This table holds calculated density of states near the Fermi level and work function for 17 films with (10-10) faces. The method was PBE, run in GPAW. The calculations used structures already relaxed with a different method, PBEsol.

```
crystal,crystal structure,film,DOS within 0.2 eV of the Fermi level (states/eV per atom),work function (eV)
MoB2(10-10),P6_3/mmc,10.1 Å,0.30,4.4
Al2Co3Cu3(10-10),R-3m,5.8 Å,0.88,4.2
Ti2NCl(10-10),P-3m1,7.9 Å,0.58,4.6
CoCu(10-10),P-3m1,4.3 Å,0.83,3.9
Pt2Ge(10-10),P-62m,17.6 Å,0.27,5.0
In3Ni2(10-10),P-3m1,7.5 Å,0.49,4.3
AuPt(10-10),R-3m,4.9 Å,0.96,5.7
SrMg2(10-10),P6_3/mmc,16.7 Å,0.83,2.8
Zr(10-10),hcp,8.3 Å,1.67,4.3
TiMoN2(10-10),–,"7 Å, N at the surface",0.58,4.2
CoTe(10-10),NiAs type,6.7 Å,0.96,4.4
Ag(10-10),hcp,12.3 Å,0.29,4.4
MoC(10-10),NiAs type,10.0 Å,0.40,4.5
FeCo(10-10),R-3m,5.7 Å,1.09,3.6
AlCu(10-10),–,"7 Å, Cu at the surface",0.29,4.3
Ti3Mo3As2N4(10-10),–,"7 Å, As at the surface",0.65,4.9
VP(10-10),NiAs type,8.0 Å,0.88,4.7
```

Of all the crystals here, AuPt(10-10) has the largest work function: 5.7 eV. At the other end sits SrMg2(10-10), with 2.8 eV. The density of states near the Fermi level says little about the work function here. The two do not follow each other in any clear way.